This table collects calculated formation energies for 19 crystals that contain nitrogen. The calculations used RPA@r2SCAN and were carried out in VASP 6.6.1. The calculations use geometries relaxed earlier with r2SCAN. Mean atomic masses are taken from the chemical formulas, not from the calculations.

| crystal | structure | formation energy (eV/atom) | mean atomic mass (u) |
|---|---|---|---|
| Al3B3SbP2N3 | P31m | -0.687 | 28.26 |
| Hf2N | CdI2 type | -1.249 | 123.66 |
| TaMoCN | R3m | -0.496 | 75.73 |
| CdGeN2 | R-3m | 0.746 | 53.26 |
| GaBAsN | Pmm2 | -0.029 | 42.37 |
| W3N2 | R-3m | 0.101 | 115.91 |
| Ga4P3N | Pm-3m | 0.200 | 48.23 |
| ScGaN2 | R-3m | -1.101 | 35.67 |
| KN3 | R-3m | -0.010 | 20.28 |
| GaAlN2 | P-4m2 | -1.106 | 31.18 |
| HfInN2 | P4/nmm | -0.743 | 80.33 |
| GaSiCN | P3m1 | -0.525 | 30.96 |
| ScGa2N3 | Immm | -0.776 | 37.74 |
| B2PN | P-4m2 | -0.355 | 16.65 |
| GaInN2 | R-3m | 0.033 | 53.14 |
| HfMnN2 | P3m1 | -0.876 | 65.36 |
| HfN | rock salt | -1.770 | 96.25 |
| La2TaN3O | Immm | -1.864 | 73.83 |
| TaWCN | Pmm2 | -0.706 | 97.70 |

The formation energy ranges from -1.864 eV/atom for La2TaN3O to 0.746 eV/atom for CdGeN2. The mean atomic mass and the formation energy show no clear relation in this table. With mean atomic mass values of 96.25 u and 97.70 u, HfN and TaWCN are close in mean atomic mass. Their formation energy values, -1.770 eV/atom and -0.706 eV/atom, are not.